The minimum direct gap, electron affinity and ionisation energy of films with (001) faces

Below, 8 films with (001) faces are compared by their minimum direct gap, electron affinity and ionisation energy, each calculated with PBE as implemented in CP2K 2026.2. The crystal structures had been relaxed beforehand with r2SCAN.

```
crystal       crystal structure    film  minimum direct gap (eV)  electron affinity (eV)  ionisation energy (eV)
GeSnO4(001)              I4_1/a   8.0 Å                      1.4                   6.407                   7.746
Ag4WO4(001)              I4/mmm   7.3 Å                      0.2                   4.897                   5.054
MgC2(001)                I4/mmm  14.1 Å                      2.5                   4.694                   6.885
CsI3(001)                  Pnma  15.7 Å                      1.9                   3.881                   5.763
MgTiO3(001)                C2/m  12.7 Å                      2.9                   3.745                   6.637
Li2TiF6(001)           P4_2/mnm   9.1 Å                      4.7                   3.735                   8.351
Sc2AlN3(001)               C2/m   5.9 Å                      1.8                   1.544                   3.327
NaBF4(001)                 Cmcm  10.3 Å                      8.2                   1.342                   9.242
```

At one end of the range sits NaBF4(001), with a minimum direct gap of 8.2 eV. At the other end is Ag4WO4(001), with 0.2 eV. There is a general trend for the electron affinity to be smaller where the minimum direct gap is larger.

Not every crystal follows this pattern. Compare MgC2(001) and Sc2AlN3(001), whose minimum direct gap values are 2.5 eV and 1.8 eV, respectively. Although the minimum direct gap of MgC2(001) is larger, its electron affinity (4.694 eV) is larger than that of Sc2AlN3(001) (1.544 eV). Taken as a group, the 3 crystals that contain oxygen show a mean minimum direct gap of 1.5 eV. For the remaining crystals the mean is 3.8 eV.